Crystals that contain bismuth: elastic constant C33 and transverse speed of sound

Below are the elastic constant C33 and transverse speed of sound of 13 crystals that contain bismuth. Each value comes from a SevenNet-0 calculation carried out in SevenNet 0.13.0.

```
crystal,C33 (GPa),transverse speed of sound (km/s)
NaBiTe2 (R-3m),41.2,1.5
Th2BiPTe2 (P-4m2),105.9,1.5
Sr2TaBiO6 (R-3),170.2,2.5
Li2NbBiO6 (R-3),158.5,3.2
KNaBi2O6 (R3),53.9,1.9
Ni2BiSb (P-6m2),151.4,1.7
LaFe2BiO6 (R3),133.7,2.7
Bi2O3 (P-3m1),135.6,1.5
Sr4Bi2O (I4/mmm),57.5,1.5
CuBiTe2 (P-4m2),52.4,0.8
CuBiTe2 (R-3m),94.7,1.3
LiSn2BiO6 (R3),155.7,2.7
YBiO3 (P-3m1),145.3,2.0
```

Crystals with a higher elastic constant C33 tend to have a higher transverse speed of sound as well. Not every pair fits, however. Compared with KNaBi2O6, Bi2O3 has the higher elastic constant C33, 135.6 GPa against 53.9 GPa, and still its transverse speed of sound of 1.5 km/s is lower than the 1.9 km/s of KNaBi2O6. At 170.2 GPa, the elastic constant C33 of Sr2TaBiO6 is the highest in the table. At the other end stands NaBiTe2, whose elastic constant C33 of 41.2 GPa is the lowest.